# Calculated ionisation energy, electron affinity and band gap of films with (100) faces

You'll find 20 films with (100) faces listed below together with their ionisation energy, electron affinity and band gap, each calculated with HSE06 using VASP. The crystal structures themselves come from an earlier relaxation with PBE.

```
crystal          crystal structure              film  ionisation energy (eV)  electron affinity (eV)  band gap (eV)
TiSnO4(100)                   Cmmm            10.0 Å                   8.625                     6.1          2.493
TiSiO4(100)                   Cmmm            12.6 Å                   8.714                     5.8          2.867
SiGeO4(100)                   P2_1            13.2 Å                   7.820                     5.1          2.710
Al5AsP4(100)                   I-4            13.2 Å                   5.458                     4.4          1.039
B2Te5(100)                    I4/m            16.0 Å                   5.444                     4.3          1.172
SiO2(100)                   Pna2_1            10.3 Å                   8.074                     4.3          3.809
CaTa2O6(100)              P4_2/mnm             9.8 Å                   8.653                     4.3          4.394
CdSO4(100)                  Pmn2_1             6.6 Å                   8.879                     4.2          4.700
MgHg2Te2Se(100)              I-4m2             6.9 Å                   5.687                     4.2          1.522
SiGe2Sn(100)                  C2/m  20.5 Å, H-capped                   4.640                     4.0          0.677
NbCuO3(100)                   C2/m             7.6 Å                   6.543                     3.8          2.697
LiP5(100)                   Pna2_1             5.3 Å                   4.975                     3.6          1.337
Si2Sn(100)                    C2/m  12.3 Å, H-capped                   4.812                     3.6          1.228
PbSbBrO2(100)                 I4mm             7.9 Å                   6.151                     3.4          2.758
Mg6SiGe2(100)                 Immm             9.1 Å                   4.064                     3.2          0.848
ZnSiN2(100)                 Pna2_1             7.9 Å                   6.359                     3.1          3.250
Zn3Te2S(100)                 I-4m2             4.2 Å                   5.782                     3.0          2.752
ZrO2(100)                 P4_2/nmc            16.3 Å                   6.667                     1.7          4.996
SrZrO3(100)                   Pnma            11.8 Å                   6.816                     1.7          5.145
K2PdAs2(100)                  Cmcm             6.6 Å                   2.493                     1.2          1.335
```

There is a general tendency for the ionisation energy to be higher where the band gap is larger. There are exceptions, such as ZnSiN2(100) compared with TiSnO4(100). The band gap is larger for ZnSiN2(100), at 3.250 eV rather than 2.493 eV, and yet the ionisation energy is lower, at 6.359 eV rather than 8.625 eV. Comparing ZrO2(100) with TiSiO4(100) turns up another exception. The band gap of ZrO2(100) is larger at 4.996 eV, against 2.867 eV for TiSiO4(100), whereas its ionisation energy is lower, at 6.667 eV against 8.714 eV. The mean band gap is 3.657 eV for the 10 crystals that contain oxygen and 1.516 eV for all the others.